Young's modulus and lattice parameter a of selected crystals of space group P4mm that contain oxygen

Using MACE-MPA-0+D3(BJ) within MACE 0.3.16, we calculated the Young's modulus and lattice parameter a of 12 crystals of space group P4mm that contain oxygen. The results are collected in the table.

```
crystal      Young's modulus (GPa)  a (Å)
BaCaTi2O6                      140  5.555
BaSrZrSnO6                     213  4.172
KLaHfSnO6                      229  4.081
ZnPb3O4                         43  4.038
MgPbO2                          54  3.983
Bi2IBrO2                        54  3.959
Cu2Bi2SeSO2                     91  3.910
CaTi3Pb2O9                     111  3.894
Cs3TaNb2O9                      50  3.858
MgSn3O4                         49  3.847
MgSn5O6                         51  3.835
TlSbO2                          31  3.781
```

A larger lattice parameter a is, for the most part, accompanied by a higher Young's modulus. This tendency is not without exceptions. Although ZnPb3O4 has the larger lattice parameter a (4.038 Å against 3.894 Å for CaTi3Pb2O9), its Young's modulus of 43 GPa is lower than that of CaTi3Pb2O9, 111 GPa. The highest Young's modulus in the table, 229 GPa, belongs to KLaHfSnO6, and the lowest, 31 GPa, to TlSbO2.